We ran PET-OMat-S calculations in UPET 0.3.1 on 12 crystals of space group I4_1/amd, and the table shows the resulting density, minimum optical phonon frequency and maximum zone-centre phonon frequency without LO shift.

```
crystal   density (g/cm³)  min. optical phonon at Γ (cm⁻¹)  max. phonon at Γ, no LO shift (cm⁻¹)
Tl2Ru                11.3                           -27.01                                 192.1
HfZnN2                9.7                           -80.50                                 562.7
Mo2P                  7.9                          -108.65                                 364.3
CaHfN2                7.9                          -205.41                                 533.3
CuRhO2                7.6                           -25.50                                 469.2
Sb                    6.9                            70.19                                  76.9
ScCd2                 6.8                            47.93                                 197.3
LuVO4                 6.1                            97.89                                 878.4
NaGdO2                6.1                            81.47                                 391.4
Ti2N                  4.8                           206.35                                 615.3
Si                    3.0                           120.97                                 313.8
Na2NiCl4              2.4                            25.34                                 263.4
```

Of all the crystals in the table, Tl2Ru has the highest density at 11.3 g/cm³, while Na2NiCl4 has the lowest at 2.4 g/cm³. Crystals with a higher minimum optical phonon frequency mostly have a lower density, although the trend is not strict. The tendency does not hold for LuVO4 and Na2NiCl4. Although the minimum optical phonon frequency of LuVO4 is higher (97.89 cm⁻¹ against 25.34 cm⁻¹), its density is higher than that of Na2NiCl4 (6.1 g/cm³ against 2.4 g/cm³). Any row of the table that contains a negative frequency marks an imaginary mode, and a structure with such a mode is not stable in the arrangement shown.